Below you'll find 14 crystals of space group P-3m1 with their density and volume per atom. These are calculated values. The method was PBEsol, run in VASP 6.6.1. The mean atomic mass is simply taken from the composition.

| crystal | density (g/cm³) | mean atomic mass (u) | volume per atom (Å³) |
|---|---|---|---|
| Ta3CN2 | 14.8 | 97.15 | 10.9 |
| HfW2Mo3N6 | 12.5 | 76.51 | 10.1 |
| Ni4Bi3Sb | 11.1 | 122.93 | 18.4 |
| Au5Pd3Sn8 | 11.0 | 140.86 | 21.3 |
| ZrTaC2 | 10.4 | 74.05 | 11.8 |
| Ag8O3F | 9.3 | 77.50 | 13.8 |
| Hf3Ti3Al2C4 | 7.9 | 65.09 | 13.7 |
| Al2HgC2 | 7.1 | 55.72 | 13.0 |
| LaY2Cd3 | 6.8 | 108.99 | 26.4 |
| BaPb2P2 | 6.8 | 122.74 | 29.9 |
| SrCu2Sb2 | 6.4 | 91.65 | 23.9 |
| ScMn2Sb2 | 6.2 | 79.67 | 21.2 |
| ZrCu2P2 | 6.2 | 56.05 | 15.0 |
| CdNi2SiO6 | 5.8 | 35.39 | 10.1 |

Crystals with a larger volume per atom mostly have a higher mean atomic mass as well. It is a tendency, not a strict rule. ZrCu2P2 and Ta3CN2 go against this. ZrCu2P2 has the larger volume per atom, 15.0 Å³ against 10.9 Å³. Yet its mean atomic mass is lower, 56.05 u against 97.15 u. Similar volume per atom doesn't mean similar mean atomic mass here. Au5Pd3Sn8 and ScMn2Sb2 have 21.3 Å³ and 21.2 Å³ for the first, and 140.86 u and 79.67 u for the second.